For this part of the report we calculated the maximum zone-centre phonon frequency without LO shift, mean nearest-neighbour distance, minimum optical phonon frequency and density of 10 crystals of two elements using SevenNet-0 in SevenNet, and the results are collected in the table.

```
crystal   structure  max. phonon at Γ, no LO shift (cm⁻¹)  mean nearest-neighbour distance (Å)  min. optical phonon at Γ (cm⁻¹)  density (g/cm³)
Ta8C5          R-3m                                672.00                               2.2048                             99.1             14.6
Co3Rh        Cmc2_1                                262.09                               2.4966                            102.4             10.0
NbCo3    Cu3Au type                                206.09                               2.5806                            119.0              9.2
GaNi3    Cu3Au type                                246.92                               2.5290                            146.7              8.9
Co5Cu3         R-3m                                264.27                               2.5030                             99.0              8.8
TaSi2        I4/mmm                                279.05                               2.7059                            185.9              8.7
NbP         WC type                                261.56                               2.5547                            253.4              6.3
Ti3Mn    Cu3Au type                                190.22                               2.7870                             62.8              5.4
CdSe       wurtzite                                167.11                               2.6892                             35.4              5.3
LuMg3    Cu3Au type                                172.03                               3.2637                            104.9              4.2
```

Looking at the density, the two ends are Ta8C5 (14.6 g/cm³) and LuMg3 (4.2 g/cm³). Most of the time, the crystals whose mean nearest-neighbour distance is larger are the ones whose density is lower. This does not hold for NbCo3 and Co5Cu3, though: the mean nearest-neighbour distance of NbCo3 is larger (2.5806 Å compared with 2.5030 Å), yet its density is higher than that of Co5Cu3 (9.2 g/cm³ compared with 8.8 g/cm³).